Calculated Poisson's ratio, transverse speed of sound and formation energy for crystals of space group Cm

What follows is a table of 12 crystals of space group Cm. The Poisson's ratio, transverse speed of sound and formation energy in it were calculated at the MACE-MPA-0 level with MACE. The mean atomic mass is listed for reference. It is fixed by the composition, not computed.

```
crystal       Poisson's ratio  transverse speed of sound (km/s)  formation energy (eV/atom)  mean atomic mass (u)
SiGePb                 0.3446                              1.61                        0.25                   103
Pd3Rh3Bi5Sb            0.3550                              1.65                       -0.30                   150
In3AsPN                0.3412                              2.12                       -0.01                    77
Mg2ZnCd5O8             0.3775                              2.18                       -1.59                    50
MnCoPd2                0.3274                              2.37                       -0.03                    82
Mg2Zn2CdCuO6           0.3718                              2.57                       -1.70                    38
Zr2Ta3NbN3             0.3306                              2.84                       -1.01                    96
Sc2HfGeO7              0.3483                              2.94                       -3.16                    41
Al3InS6                0.3151                              3.09                       -0.90                    39
Sc2NbSbO8              0.3375                              3.55                       -2.81                    36
Si5GeSnC5              0.2816                              4.29                        0.21                    33
AlGaB2N4               0.2568                              5.50                       -0.76                    22
```

If you sort by Poisson's ratio, Mg2ZnCd5O8 comes out on top with 0.3775 and AlGaB2N4 at the bottom with 0.2568. On the whole, transverse speed of sound and Poisson's ratio move in opposite directions here. Where the transverse speed of sound is higher, the Poisson's ratio is usually lower. For Mg2ZnCd5O8 and SiGePb, the transverse speed of sound is 2.18 km/s and 1.61 km/s, and the Poisson's ratio is 0.3775 and 0.3446. Here the crystal with the higher transverse speed of sound has the higher Poisson's ratio, against the tendency. Averaged over the 4 crystals that contain oxygen, the Poisson's ratio comes to 0.3588, compared with 0.3190 for the remaining ones.